Listed below are 7 point defects in crystals that contain cobalt. For each, the distance to the site's neighbours, change in volume per atom and density of states near the Fermi level were calculated with PBEsol, using VASP 6.6.1.

| crystal | crystal structure | defect | mean distance to neighbours (Å) | change in volume (%) | DOS within 0.4 eV of the Fermi level (states/eV per atom) |
|---|---|---|---|---|---|
| TiCo2 | cubic Laves | 25% Sc | 2.7870 | 2.3 | 1.340 |
| Al4CoNi3 | Pmmm | 8.33% Ag | 2.5820 | 2.1 | 0.487 |
| TaCo2Mo | Cmmm | 6.25% Pd | 2.6973 | 1.1 | 0.940 |
| Al3CoNiIr | P4mm | 8.33% Ge | 2.6968 | 0.3 | 0.407 |
| GaCo3 | P6_3/mmc | Al-doped, cell of 24 atoms | 2.4956 | -0.1 | 1.346 |
| ZrCo2 | cubic Laves | 25% Hf | 2.8403 | -0.4 | 1.249 |
| TaCo2Ir | P4/mmm | 25% Ti | 2.5946 | -1.2 | 0.922 |

The distance to the site's neighbours ranges from 2.4956 Å for Al-doped GaCo3 to 2.8403 Å for ZrCo2 with 25% Hf. These data show no clear dependence of the density of states near the Fermi level on the distance to the site's neighbours. Al4CoNi3 with 8.33% Ag and TaCo2Ir with 25% Ti have nearly the same distance to the site's neighbours, at 2.5820 Å and 2.5946 Å. Their values of the density of states near the Fermi level differ clearly, at 0.487 states/eV per atom and 0.922 states/eV per atom.